Calculations with PET-OMat-S in UPET gave the formation energy, density and mean nearest-neighbour distance shown here. The table contains 9 crystals that contain lutetium. The mean atomic mass is not a result of the calculations. It follows from the formula.

```
crystal,structure,formation energy (eV/atom),density (g/cm³),mean nearest-neighbour distance (Å),mean atomic mass (u)
LuRe6Sn6,P6/mmm,0.250,13.43,2.84,154.19
LuInAg2,Heusler,-0.326,10.20,2.99,126.38
Lu2CdPd2,P4/mbm,-0.821,10.57,2.87,135.04
Lu2Ga8Fe,P4/mmm,-0.407,8.21,2.74,87.60
Lu2Se3,Immm,-1.832,7.04,2.80,117.37
Lu2Ga8Co,P4/mmm,-0.444,8.25,2.74,87.88
Lu2C3,I-43d,-0.318,10.01,1.79,77.19
Lu2MgC2,P-3m1,-0.067,8.62,2.46,79.65
LuAg2,I4/mmm,-0.350,10.55,3.00,130.24
```

Crystals with a larger mean nearest-neighbour distance mostly have a higher mean atomic mass as well. This is a tendency, and exceptions occur. LuInAg2 and LuRe6Sn6 form an exception. The mean nearest-neighbour distance of LuInAg2 is 2.99 Å, against 2.84 Å for LuRe6Sn6. The mean atomic mass of LuInAg2 is 126.38 u, which is lower than the 154.19 u of LuRe6Sn6. The mean nearest-neighbour distance ranges from 1.79 Å for Lu2C3 to 3.00 Å for LuAg2.